Oxygen interstitials: density of states near the Fermi level and defect formation energy

This table shows the density of states near the Fermi level and defect formation energy of 17 oxygen interstitials. None of the values is measured: all were calculated in VASP with PBE.

| crystal | crystal structure | defect | DOS within 0.4 eV of the Fermi level (states/eV per atom) | defect formation energy (eV) |
|---|---|---|---|---|
| ScBAs2 | Cm | O interstitial, cell of 37 atoms | 0.2 | -2.73 |
| Rh | fcc | O interstitial, cell of 28 atoms | 1.4 | 1.66 |
| MgFeO2 | R-3m | O interstitial, cell of 29 atoms | 0.3 | 1.54 |
| IrO2 | rutile | O interstitial, cell of 25 atoms | 0.5 | 3.49 |
| ZrAs | rock salt | O interstitial, cell of 33 atoms | 0.5 | -1.82 |
| TaC | I4/mmm | O interstitial, −2% biaxial strain in the (001) plane, cell of 33 atoms | 0.3 | 2.87 |
| Ca3LaSi8 | P-4m2 | O interstitial, cell of 25 atoms | 0.3 | -3.14 |
| Hg | P6/mmm | O interstitial, cell of 28 atoms | 0.2 | 0.41 |
| Nb5Sb4 | I4/m | O interstitial, cell of 28 atoms | 0.5 | -2.51 |
| ZrN | NiAs type | O interstitial, cell of 37 atoms | 0.3 | -0.61 |
| Zr3O | P6_322 | O interstitial, cell of 25 atoms | 0.6 | -5.26 |
| Al2Pd3 | I4/mmm | O interstitial, cell of 26 atoms | 0.3 | -1.49 |
| ZrSi | Cmcm | O interstitial, cell of 25 atoms | 0.4 | -2.00 |
| In2CO | R3m | O interstitial, cell of 29 atoms | 0.2 | -1.18 |
| Ti2CN | R-3m | O interstitial, cell of 29 atoms | 0.3 | 1.70 |
| NbC | rock salt | O interstitial, cell of 33 atoms | 0.3 | 1.90 |
| TiN | rock salt | O interstitial, cell of 33 atoms | 0.4 | 2.38 |

In this table the density of states near the Fermi level and the defect formation energy show no clear relation to each other. The defect formation energy ranges from -5.26 eV for the O interstitial in Zr3O to 3.49 eV for the O interstitial in IrO2.

The defect energies are for neutral defects, with atoms taken from or returned to the pure elements.